The table lists the density of states near the Fermi level and volume per atom of 18 crystals that contain ruthenium, calculated with PBEsol in VASP 6.6.1. Mean atomic mass is determined by the formula and was not computed.

\begin{tabular}{lrrrr}
\hline
crystal & structure & DOS within 0.2 eV of the Fermi level (states/eV per atom) & volume per atom (Å³) & mean atomic mass (u) \\
\hline
PtRu & R-3m & 1.4 & 14.15 & 148.07 \\
TiTa4Ru5 & P4/mmm & 0.9 & 15.20 & 127.70 \\
TaCoNiRu & F-43m & 1.0 & 13.14 & 99.91 \\
PdRu3Ge4 & Pm & 0.5 & 14.77 & 87.52 \\
NbCoRu & Imma & 1.3 & 13.68 & 84.30 \\
Ni2RuSn & Heusler & 1.2 & 13.31 & 84.29 \\
HfNiRuSi2 & Cccm & 0.4 & 14.20 & 78.88 \\
NiRuGe2 & Heusler & 0.9 & 13.24 & 76.26 \\
Ti2PdRuGe4 & Pm & 0.6 & 15.78 & 74.22 \\
Ru3Si2 & P-6m2 & 1.0 & 14.42 & 71.88 \\
Al3Cu2Ru5 & P2/m & 1.0 & 12.89 & 71.34 \\
Ni2IrRuSi4 & Pm & 0.3 & 12.78 & 65.38 \\
NiRuSiGe & P2\_1 & 0.2 & 12.60 & 65.12 \\
Al5Rh4Ru & P4/m & 0.2 & 13.10 & 64.76 \\
Al3Rh2Ru & P4/mmm & 0.3 & 13.13 & 64.64 \\
AlRuBi2O6 & Fm-3m & 0.4 & 11.35 & 64.20 \\
RuSi2 & I4/mmm & 0.6 & 12.95 & 52.41 \\
Ca2TiRuO6 & P4/mmm & 0.3 & 11.40 & 32.51 \\
\hline
\end{tabular}

The largest volume per atom is found for Ti2PdRuGe4, the smallest volume per atom for AlRuBi2O6. The data show a general trend of volume per atom rising with mean atomic mass.

Compared with Ti2PdRuGe4, TaCoNiRu has a higher mean atomic mass (99.91 u against 74.22 u), while its volume per atom is smaller (13.14 Å³ against 15.78 Å³). The 4 crystals that contain aluminium have a mean volume per atom of 12.62 Å³, against 13.69 Å³ for the remainder.